### Calculated density of states near the Fermi level and substitution energy for point defects in crystals that contain silicon

I ran r2SCAN calculations in VASP for 8 point defects in crystals that contain silicon, and the table gives their density of states near the Fermi level and substitution energy.

| crystal | crystal structure | defect | DOS within 0.4 eV of the Fermi level (states/eV per atom) | substitution energy (eV) |
|---|---|---|---|---|
| BaAlSi | P-6m2 | Sr-doped, cell of 24 atoms | 0.456 | 0.071 |
| SrAlSi | P-6m2 | Bi-doped, cell of 24 atoms | 0.393 | 0.604 |
| AlCo2Si2 | P-3m1 | Ga-doped, cell of 45 atoms | 0.362 | 0.581 |
| LaIrSi3 | I4mm | Pt-doped, cell of 25 atoms | 0.301 | 0.056 |
| WSiGe | Cm | Ga-doped, cell of 45 atoms | 0.169 | -0.377 |
| Si3Ge2C | P3m1 | Sb-doped, cell of 24 atoms | 0.148 | 1.200 |
| Si5C3 | Pm | As-doped, cell of 32 atoms | 0.136 | 0.778 |
| Si3GeSn | R3m | In-doped, cell of 30 atoms | 0.078 | 0.382 |

Across the table, the substitution energy and the density of states near the Fermi level vary without a clear pattern between them. The density of states near the Fermi level is highest for Sr-doped BaAlSi (0.456 states/eV per atom) and lowest for In-doped Si3GeSn (0.078 states/eV per atom). Crystals that contain aluminium (3 of them) average 0.404 states/eV per atom in density of states near the Fermi level, while the others average 0.166 states/eV per atom.

The defects are neutral, and their energies are for atoms exchanged with the pure elements.